The table below lists the elastic constant C11, bulk modulus and elastic constant C13 of 9 crystals of space group P4/mmm, all calculated with PBEsol in the unnamed plane-wave code.

<table>
<tr><th>crystal</th><th>C11 (GPa)</th><th>bulk modulus (GPa)</th><th>C13 (GPa)</th></tr>
<tr><td>CdPbSe2</td><td>95.0</td><td>60</td><td>26</td></tr>
<tr><td>LaSc2S4Cl</td><td>95.7</td><td>59</td><td>38</td></tr>
<tr><td>ZrAlSiC</td><td>228.5</td><td>125</td><td>44</td></tr>
<tr><td>ZrTaAl2</td><td>251.2</td><td>136</td><td>104</td></tr>
<tr><td>NaLaZr2O6</td><td>310.4</td><td>168</td><td>106</td></tr>
<tr><td>FeSi2</td><td>367.2</td><td>198</td><td>104</td></tr>
<tr><td>Ta2IrW</td><td>374.8</td><td>278</td><td>200</td></tr>
<tr><td>ZrTaB2</td><td>376.4</td><td>215</td><td>79</td></tr>
<tr><td>TaCuIr2</td><td>417.0</td><td>292</td><td>241</td></tr>
</table>

As a rule, though not without exceptions, the crystals whose bulk modulus is higher are also those whose elastic constant C11 is higher. You can see an exception in CdPbSe2 and LaSc2S4Cl: CdPbSe2 has the higher bulk modulus of the two, 60 GPa compared with 59 GPa, and still its elastic constant C11 (95.0 GPa) is lower than that of LaSc2S4Cl (95.7 GPa).

Of all the crystals here, TaCuIr2 has the highest bulk modulus (292 GPa), while LaSc2S4Cl has the lowest (59 GPa). For the 4 crystals in the table that contain tantalum, the bulk modulus averages 230 GPa. The other crystals have a mean bulk modulus of 122 GPa.